# Values of lattice parameter c and maximum zone-centre phonon frequency without LO shift in crystals of space group P4mm

Calculated lattice parameter c and maximum zone-centre phonon frequency without LO shift (method vdW-DF-cx, code SIESTA) are tabulated for 7 crystals of space group P4mm.

```
crystal   c (Å)  max. phonon at Γ, no LO shift (cm⁻¹)
ZnSnTe2  4.0095                                 178.2
ZnSnSe2  3.8687                                 205.2
ZnSnS2   3.7206                                 295.6
GePbO2   4.4811                                 428.2
MgPbO2   4.0077                                 535.4
MgGeO2   4.1346                                 620.4
WMoO6    3.9833                                1009.2
```

No systematic dependence of the maximum zone-centre phonon frequency without LO shift on the lattice parameter c is apparent.